Calculated values of lattice parameter c, density and formation energy are tabulated for 6 crystals of the WC type that contain nitrogen. The method is r2SCAN and the unnamed program.

| crystal | c (Å) | density (g/cm³) | formation energy (eV/atom) |
|---|---|---|---|
| WN | 2.89 | 16.13 | −0.156 |
| TaN | 2.88 | 15.03 | −1.333 |
| MoN | 2.84 | 9.06 | −0.407 |
| InN | 2.92 | 8.19 | 0.479 |
| NbN | 2.88 | 8.17 | −1.335 |
| VN | 2.63 | 6.36 | −1.356 |

There is a general tendency for the formation energy to increase with the lattice parameter c. NbN and MoN go against this: NbN has the larger lattice parameter c (2.88 Å against 2.84 Å), yet its formation energy is lower (−1.335 eV/atom against −0.407 eV/atom). WN and TaN have nearly the same lattice parameter c (2.89 Å and 2.88 Å) but clearly different formation energies (−0.156 eV/atom and −1.333 eV/atom).